We calculated the degree of spin polarisation near the Fermi level, density of states near the Fermi level and maximum atomic spin moment of 17 crystals of two elements with PBE in FLEUR, and the table summarizes the results.

```
crystal	structure	degree of spin polarisation (%)	DOS within 0.2 eV of the Fermi level (states/eV per atom)	max. spin moment of an atom (μB)
CoCu3	P-6m2	48	0.6	1.6
ZrCo	CsCl type	29	0.8	1.1
Mn3Sn	P6_3/mmc	1	0.9	1.7
TiGa2	P6/mmm	36	0.9	0.3
CoCu	C2/m	63	0.9	1.6
Co5Pd	P-6m2	66	0.9	1.8
FeGe	P6_3/mmc	58	1.0	2.0
CoPd	WC type	74	1.1	2.0
Co2Au3	R-3m	74	1.1	1.9
CoPt	P4/mmm	64	1.1	2.0
Co2Cu	I4/mcm	71	1.1	1.8
MnFe2	Fmmm	49	1.1	2.2
Co3Rh	Cmmm	50	1.3	1.9
TiMo	P4/mmm	5	1.3	0.2
Co4N	Pm-3m	81	1.3	1.9
V3Ga	P6_3/mmc	3	1.4	0.3
ErS	rock salt	98	7.5	2.3
```

Looking at the degree of spin polarisation near the Fermi level column, the largest value is 98 % for ErS and the smallest is 1 % for Mn3Sn. The maximum atomic spin moment and the degree of spin polarisation near the Fermi level tend to go together in this table: a larger maximum atomic spin moment usually comes with a higher degree of spin polarisation near the Fermi level.

MnFe2 and Co2Cu go against this trend. MnFe2 has the larger maximum atomic spin moment of the two (2.2 μB against 1.8 μB), yet its degree of spin polarisation near the Fermi level (49 %) is lower than that of Co2Cu (71 %). If we separate out the 10 crystals that contain cobalt, their mean degree of spin polarisation near the Fermi level comes to 62 %, against 36 % for the rest.